## Results of a calculation of density, volume per atom and band gap for crystals of space group Cmcm

We calculated the density, volume per atom and band gap of 10 crystals of space group Cmcm with PBE as implemented in ABINIT 10.8.3, and the table that follows reports the values obtained. The column giving the mean atomic mass is determined by the formula of each crystal rather than by the calculations.

| crystal | mean atomic mass (u) | density (g/cm³) | volume per atom (Å³) | band gap (eV) |
|---|---|---|---|---|
| Al | 27.0 | 2.54 | 17.67 | 0.000 |
| Si | 28.1 | 2.12 | 21.99 | 0.511 |
| Li4GeS2O2 | 21.8 | 2.53 | 14.34 | 1.934 |
| Li4GeS4 | 25.4 | 2.21 | 19.06 | 2.035 |
| LiMgVO4 | 20.9 | 3.14 | 11.05 | 3.434 |
| NaMgVO4 | 23.2 | 3.13 | 12.29 | 3.598 |
| Li4GeO4 | 18.3 | 3.08 | 9.85 | 4.209 |
| RbSrCl3 | 55.9 | 2.76 | 33.62 | 5.137 |
| CsSrCl3 | 65.4 | 3.04 | 35.74 | 5.228 |
| NaClO4 | 20.4 | 2.34 | 14.50 | 5.424 |

- The mean atomic mass and the volume per atom broadly rise together: crystals whose mean atomic mass is higher usually also have a larger volume per atom.
- An exception to the trend appears when NaMgVO4 is compared with NaClO4. The mean atomic mass of NaMgVO4, 23.2 u, is higher than that of NaClO4, 20.4 u, and still its volume per atom is smaller, 12.29 Å³ against 14.50 Å³.
- The mean volume per atom amounts to 12.41 Å³ among the 5 crystals that contain oxygen and to 25.62 Å³ among the remaining ones.

Band gaps calculated with PBE are usually smaller than measured ones.